Calculated lattice parameter c and volume per atom for crystals of space group R32 that contain bismuth

For 12 crystals of space group R32 that contain bismuth we calculated the lattice parameter c and volume per atom with PET-OMat-S, using UPET, and the results are collected in the following table.

```
crystal,c (Å),volume per atom (Å³)
LaRu2BiO6,12.62,12.4
LaTi2BiO6,13.08,12.5
LaAl2BiO6,13.13,11.1
Sc2TiBiO6,13.98,12.8
Ag3Au2Bi,14.48,20.0
Ag2Au3Bi,14.49,19.9
Au5Bi,14.52,19.9
Ag5Bi,14.68,20.0
InBiO3,15.31,15.1
SrTiBi2O6,15.79,16.8
In5Au6Bi,16.98,23.9
InAu6Bi5,17.02,25.9
```

The volume per atom spans from 11.1 Å³ for LaAl2BiO6 to 25.9 Å³ for InAu6Bi5. As a rule of thumb for this table, the volume per atom is larger in crystals whose lattice parameter c is larger.

Not every pair fits. InBiO3 has a lattice parameter c of 15.31 Å and Ag3Au2Bi one of 14.48 Å, so the lattice parameter c of InBiO3 is larger, but the volume per atom of InBiO3 is smaller: 15.1 Å³, compared with 20.0 Å³ for Ag3Au2Bi. Taking only the 6 crystals that contain oxygen, we get a mean volume per atom of 13.4 Å³. The other crystals give 21.6 Å³. Not every crystal in this set is necessarily one that can be made. Calculations like these do not settle that question, and some of the entries exist only on paper.